**Calculated mean nearest-neighbour distance and effective electron mass of crystals that contain lead**

For 11 crystals that contain lead, VASP calculations at the rev-vdW-DF2 level give the mean nearest-neighbour distance and effective electron mass shown below. Mean atomic masses are fixed by the formulas and need no calculation.

| crystal | structure | mean nearest-neighbour distance (Å) | mean atomic mass (u) | electron mass (mₑ) |
|---|---|---|---|---|
| CdPbO2 | P4mm | 2.266 | 87.90 | 0.43 |
| PbO | Cmce | 2.253 | 111.60 | 0.28 |
| BaPbO2 | Pmc2_1 | 2.438 | 94.13 | 0.63 |
| PbSeO3 | P2_1/m | 1.892 | 66.83 | 0.50 |
| Pb2OF2 | C2/m | 2.253 | 93.68 | 0.51 |
| BaPb3O4 | Pm | 2.295 | 102.87 | 0.39 |
| MgPb3O4 | P4mm | 2.223 | 88.74 | 0.46 |
| HgPbS2 | P3m1 | 2.641 | 117.98 | 0.19 |
| Pb3TeO6 | Cmcm | 2.077 | 84.52 | 0.73 |
| Pb2SeS | P4/nmm | 2.989 | 131.36 | 0.13 |
| Pb8Se7S | Amm2 | 3.026 | 140.15 | 0.15 |

As mean atomic mass rises, effective electron mass mostly falls. Compare BaPbO2 with CdPbO2. With 94.13 u, BaPbO2 has the higher mean atomic mass (against 87.90 u), yet its effective electron mass of 0.63 mₑ is larger than the 0.43 mₑ of CdPbO2. Effective electron mass ranges from 0.13 mₑ for Pb2SeS to 0.73 mₑ for Pb3TeO6.